Below you'll find minimum direct gap and ionisation energy for 18 films that contain oxygen. These are calculated values (revPBE, run in SIESTA 5.4.2). Before these calculations, the structures had been relaxed with PBEsol, which is another method.

```
crystal        crystal structure                   film  minimum direct gap (eV)  ionisation energy (eV)
InCuO2(11-20)               R-3m                  8.3 Å                      0.3                   4.242
SnO2(001)                 rutile                  8.0 Å                      0.5                   6.019
TiWO4(100)                  Imm2                  4.0 Å                      0.6                   4.109
SiO2(10-10)                    –  7 Å, O at the surface                      2.0                   7.283
Li2TiO3(010)                C2/c                  8.6 Å                      2.2                   6.201
Ga2O3(100)                  C2/m                  6.0 Å                      2.4                   6.882
ZrTiO4(100)                 C2/m                  5.1 Å                      2.4                   5.418
HfTiO4(010)             P2_12_12                  7.6 Å                      2.7                   6.175
BaScIO2(100)                Cmcm                  6.0 Å                      2.7                   5.588
CdTiO3(10-11)                R-3                  8.7 Å                      2.8                   5.705
HfSiO4(100)               Pmn2_1                  4.5 Å                      3.2                   6.165
Sc2O3(0001)                 R-3c                  4.7 Å                      3.2                   3.616
LuYO3(11-20)                P3m1                  7.2 Å                      3.2                   3.988
Y3AlO6(010)                   Cm                  3.5 Å                      3.3                   4.896
ZrO2(100)                 P2_1/c                  5.1 Å                      3.5                   6.996
ZrZnO3(11-20)                R3c                  7.9 Å                      3.5                   6.032
TiGe2O6(001)                  C2                 17.3 Å                      3.7                   8.096
Lu2Si2O7(110)               C2/m                 10.6 Å                      4.4                   6.346
```

I don't see any clear relation between the ionisation energy and the minimum direct gap in this table.